## The work function and density of states near the Fermi level of films that contain nitrogen

For 16 films that contain nitrogen, we collect here the work function and density of states near the Fermi level as calculated with LDA using CP2K. Before these calculations, all structures were relaxed with PBE.

| crystal | crystal structure | film | work function (eV) | DOS within 0.2 eV of the Fermi level (states/eV per atom) |
|---|---|---|---|---|
| Zr3N2(0001) | R-3c | 10.5 Å | 4.79 | 0.764 |
| InN(110) | rock salt | 10.0 Å | 4.84 | 0.161 |
| ZrTi5N6(010) | C2/m | 13.7 Å | 3.58 | 0.426 |
| Ti4CN(100) | C2/m | 4.5 Å | 4.10 | 0.620 |
| B3AsN2(100) | C2/m | 16.2 Å | 5.01 | 0.133 |
| TiMoN(100) | I-4m2 | 4.2 Å | 4.08 | 0.732 |
| Ti4CN3(11-20) | R-3m | 6.0 Å | 3.87 | 0.545 |
| ZrN(10-10) | NiAs type | 8.3 Å | 3.61 | 0.391 |
| Zr5CN4(110) | I4/mmm | 4.6 Å | 2.94 | 0.494 |
| ZrInCN(110) | P4/mmm | 7.0 Å | 4.05 | 0.290 |
| MoN(101) | I4/mmm | 8.3 Å | 4.69 | 0.691 |
| Zr2CN(10-10) | R-3m | 4.7 Å | 4.44 | 0.557 |
| TiMoHN(11-20) | R3m | 7.4 Å | 3.89 | 0.602 |
| Zr4C3N(11-20) | R-3m | 8.3 Å | 3.73 | 0.303 |
| V3CN2(10-10) | P-3m1 | 7.6 Å | 4.65 | 0.673 |
| VMoN2(10-10) | P6_3/mmc | 4.8 Å | 5.10 | 0.574 |

Of all entries, Zr3N2(0001) shows the highest density of states near the Fermi level, 0.764 states/eV per atom, and B3AsN2(100) the lowest, 0.133 states/eV per atom. No obvious connection between the density of states near the Fermi level and the work function emerges from these values.